**Calculated values: ionisation energy, electron affinity and minimum direct gap of films that contain oxygen**

Listed here are 9 films that contain oxygen together with their ionisation energy, electron affinity and minimum direct gap. All values were obtained from r2SCAN calculations carried out in VASP 6.6.1. For the relaxation of the structures, which was done first, PBE was used.

```
crystal         crystal structure    film  ionisation energy (eV)  electron affinity (eV)  minimum direct gap (eV)
CaV2O6(110)                  C2/m   3.5 Å                    7.37                    4.45                    2.972
TiO2(101)                  rutile  12.5 Å                    6.93                    4.62                    2.314
Ba2CaMoO6(110)              Fm-3m   6.0 Å                    4.93                    2.11                    2.987
SiGeO4(001)                P2_1/c   4.7 Å                    8.53                    3.77                    4.756
SnO2(100)                  rutile   4.8 Å                    8.43                    6.21                    2.328
MgO(110)                rock salt   9.0 Å                    4.87                    2.31                    2.568
CsClO3(100)                Pmn2_1  16.4 Å                    6.57                    0.81                    5.754
LiAlO2(11-20)                R-3m   8.5 Å                    6.17                    1.98                    4.189
CaO(110)                rock salt   3.4 Å                    3.98                    1.17                    2.811
```

Across the table, the electron affinity is usually smaller where the minimum direct gap is larger. Compared with CaO(110), SiGeO4(001) has a larger minimum direct gap (4.756 eV versus 2.811 eV) but a larger electron affinity (3.77 eV versus 1.17 eV), contrary to the general pattern. In terms of minimum direct gap, CaV2O6(110) (2.972 eV) and Ba2CaMoO6(110) (2.987 eV) are almost indistinguishable. Their electron affinity, however, is 4.45 eV and 2.11 eV respectively.